A look at crystals of space group P-6m2 through their Poisson's ratio and formation energy

None of the numbers in this table were measured. They are the Poisson's ratio and formation energy of 13 crystals of space group P-6m2, computed with PET-OMat-S in UPET.

| crystal | Poisson's ratio | formation energy (eV/atom) |
|---|---|---|
| Sc2TaNbN4 | 0.20 | -1.6855 |
| Fe3Pd | 0.21 | 0.1028 |
| TiTa2CN2 | 0.25 | -1.0202 |
| TiGa2Ag | 0.27 | -0.1995 |
| TaCo6W | 0.28 | -0.1750 |
| Mn6InSn | 0.28 | 0.1532 |
| Ru3MoSi4 | 0.29 | -0.4412 |
| BaYSiH | 0.30 | -0.4544 |
| Co2NiCu | 0.32 | 0.0781 |
| InCu2Sb | 0.33 | -0.0048 |
| W5MoN6 | 0.33 | -0.2455 |
| Al5Co3Rh2 | 0.36 | 0.0120 |
| Cs2SnPCl | 0.39 | -0.8383 |

The formation energy ranges from -1.6855 eV/atom for Sc2TaNbN4 up to 0.1532 eV/atom for Mn6InSn. The Poisson's ratio does not appear to follow the formation energy in any clear way for this set of crystals. On average, the formation energy is -0.9837 eV/atom for the 3 crystals that contain nitrogen and -0.1767 eV/atom for the remaining ones. One limitation applies throughout: calculations like these do not establish that each crystal can be made, and some are purely hypothetical.